The change in volume per atom and gap between filled and empty levels shown here were obtained from PBEsol calculations in VASP for 7 gallium-doped crystals that contain arsenic.

<table>
<tr><th>crystal</th><th>crystal structure</th><th>defect</th><th>change in volume (%)</th><th>gap between filled and empty levels (eV)</th></tr>
<tr><td>Al7Sb3As4</td><td>R3m</td><td>Ga-doped, cell of 42 atoms</td><td>0.0</td><td>0.39</td></tr>
<tr><td>AlAs</td><td>Cmc2_1</td><td>Ga-doped, −1% biaxial strain in the (10-10) plane, cell of 32 atoms</td><td>0.0</td><td>1.43</td></tr>
<tr><td>Al3AsP2</td><td>P3m1</td><td>Ga-doped, cell of 24 atoms</td><td>−0.1</td><td>1.25</td></tr>
<tr><td>Al6Sb3As2P</td><td>P31m</td><td>Ga-doped, cell of 36 atoms</td><td>−0.1</td><td>0.26</td></tr>
<tr><td>Al3BiSbAs</td><td>P3m1</td><td>Ga-doped, cell of 24 atoms</td><td>−0.2</td><td>0.00</td></tr>
<tr><td>KMgAs</td><td>P6_3mc</td><td>Ga-doped, cell of 24 atoms</td><td>−0.6</td><td>0.00</td></tr>
<tr><td>In5As4P</td><td>R3m</td><td>Ga-doped, cell of 30 atoms</td><td>−1.4</td><td>0.00</td></tr>
</table>

Crystals with a larger change in volume per atom tended to have a larger gap between filled and empty levels as well. Ga-doped Al7Sb3As4 and Ga-doped Al3AsP2 went against this. With 0.0 %, Ga-doped Al7Sb3As4 had a larger change in volume per atom than Ga-doped Al3AsP2, which had −0.1 %. Even so, the gap between filled and empty levels of Ga-doped Al7Sb3As4, 0.39 eV, was smaller than that of Ga-doped Al3AsP2, 1.25 eV.